Crystals of space group Pmmn: maximum zone-centre phonon frequency without LO shift, minimum optical phonon frequency and volume per atom

Here we collect 7 crystals of space group Pmmn and list their maximum zone-centre phonon frequency without LO shift, minimum optical phonon frequency and volume per atom. All values were calculated with PBE, using VASP.

```
crystal  max. phonon at Γ, no LO shift (cm⁻¹)  min. optical phonon at Γ (cm⁻¹)  volume per atom (Å³)
ScBO3                                  1416.0                              149                 10.75
AlCu                                    332.7                              115                 13.71
MgZnO2                                  593.0                               85                  9.90
CuAg2Sn                                 157.7                               50                 17.90
AgSn                                    119.8                               40                 22.57
Pb2SeS                                  179.5                              -32                 28.57
ScGaN2                                  613.0                              -61                 10.69
```

In most cases, going to a crystal with a higher maximum zone-centre phonon frequency without LO shift brings a smaller volume per atom. The tendency does not hold everywhere. Take ScBO3 and MgZnO2: ScBO3 has the higher maximum zone-centre phonon frequency without LO shift, 1416.0 cm⁻¹ against 593.0 cm⁻¹, but its volume per atom of 10.75 Å³ is larger than the 9.90 Å³ of MgZnO2. Whenever the phonon table shows a negative frequency, keep in mind that it is really an imaginary one. Its presence means that this form of the structure is not stable.